The table below lists the mean nearest-neighbour distance, ionisation energy and band gap of 10 films with (11-20) faces, all calculated with PBE in VASP.

```
crystal,crystal structure,film,mean nearest-neighbour distance (Å),ionisation energy (eV),band gap (eV)
GaInSbP(11-20),P3m1,6.4 Å,2.5238,4.891,0.3
Al2GaAsP2(11-20),P3m1,3.9 Å,2.3295,5.737,2.0
Al3Ga2AsP4(11-20),R3m,7.9 Å,2.3624,5.478,1.3
SrZn2Sb2(11-20),P-3m1,4.6 Å,2.7937,4.305,1.3
MgZnSeS(11-20),P3m1,8.1 Å,2.3847,6.164,2.6
Al2O3(11-20),R-3,7.3 Å,1.8124,7.257,3.5
Na3Ag2Cl5(11-20),R-3m,6.1 Å,2.6254,5.319,2.5
Al2PN(11-20),P3m1,8.7 Å,1.9868,5.063,1.1
CdTe(11-20),wurtzite,11.6 Å,2.8233,5.373,1.4
AlGa2SbP2(11-20),P3m1,8.1 Å,2.4154,5.040,1.0
```

Among all entries, the largest band gap is found for Al2O3(11-20) and the smallest band gap for GaInSbP(11-20), with values of 3.5 eV and 0.3 eV respectively. In these crystals, a higher ionisation energy generally goes along with a larger band gap. Comparing Al3Ga2AsP4(11-20) with Na3Ag2Cl5(11-20) shows a departure from the tendency: Al3Ga2AsP4(11-20) has the higher ionisation energy (5.478 eV versus 5.319 eV) but the smaller band gap (1.3 eV versus 2.5 eV). AlGa2SbP2(11-20) and SrZn2Sb2(11-20) also go against the tendency. Although the ionisation energy of AlGa2SbP2(11-20) is higher (5.040 eV compared with 4.305 eV for SrZn2Sb2(11-20)), its band gap of 1.0 eV is smaller than the 1.3 eV found for SrZn2Sb2(11-20). For the 3 crystals that contain antimony, the band gap averages 0.9 eV. The remaining entries average 2.1 eV.